### Computed values for films with (11-20) faces: ionisation energy and electron affinity

Calculations with LDA in GPAW gave the ionisation energy and electron affinity of 12 films with (11-20) faces. The table below shows the results. Before the calculations, all structures were relaxed with PBEsol.

| crystal | crystal structure | film | ionisation energy (eV) | electron affinity (eV) |
|---|---|---|---|---|
| GaInP2(11-20) | R3m | 7.9 Å | 5.24 | 4.320 |
| In2SbAs(11-20) | R3m | 4.4 Å | 5.14 | 3.948 |
| Cd2HgTe2Se(11-20) | P3m1 | 4.5 Å | 5.54 | 3.935 |
| GaInSbN(11-20) | R3m | 7.8 Å | 4.56 | 4.458 |
| GaIn2Sb3(11-20) | P3m1 | 6.8 Å | 4.70 | 4.569 |
| Si2GeC(11-20) | P3m1 | 6.8 Å | 4.65 | 4.565 |
| LiInTe2(11-20) | P3m1 | 6.8 Å | 5.39 | 4.282 |
| Hg2AsI(11-20) | R3m | 9.0 Å | 5.41 | 4.112 |
| B2PN(11-20) | – | 7 Å, P at the surface | 5.22 | 5.124 |
| YCoO3(11-20) | R-3c | 10.7 Å | 5.55 | 5.490 |
| TaAgO3(11-20) | R-3c | 8.2 Å | 6.17 | 4.533 |
| GeS(11-20) | R3m | 7.5 Å | 5.03 | 4.153 |

The electron affinity ranges from 3.935 eV for Cd2HgTe2Se(11-20) to 5.490 eV for YCoO3(11-20). In this table, the ionisation energy and the electron affinity show no clear relation. A similar ionisation energy does not mean a similar electron affinity. Cd2HgTe2Se(11-20) and YCoO3(11-20) have an ionisation energy of 5.54 eV and 5.55 eV, but an electron affinity of 3.935 eV and 5.490 eV.